# Calculated band gaps for crystals of space group P3m1 that contain sulfur

For 6 crystals of space group P3m1 that contain sulfur, band gaps were computed with HSE06, using VASP, and are collected below. Structures were relaxed beforehand with PBE. The mean atomic mass follows from the formula alone and is not an output of the runs.

```
crystal      mean atomic mass (u)  band gap (eV)
SnPb2Se2S                     121          0.570
ZnHg2S3                        94          0.951
LaAgSO                         74          1.097
KLiSO                          24          1.888
Zn3Cd3Se2S4                    68          2.144
Mg4TeSeS2                      46          2.265
```

Of all entries, Mg4TeSeS2 comes out with the largest band gap (2.265 eV) and SnPb2Se2S with the smallest band gap (0.570 eV). On the whole, band gap and mean atomic mass move in opposite directions. Where the band gap is larger, the mean atomic mass is mostly lower. Compared with KLiSO, Zn3Cd3Se2S4 has a larger band gap, 2.144 eV against 1.888 eV, and nevertheless a higher mean atomic mass, 68 u against 24 u.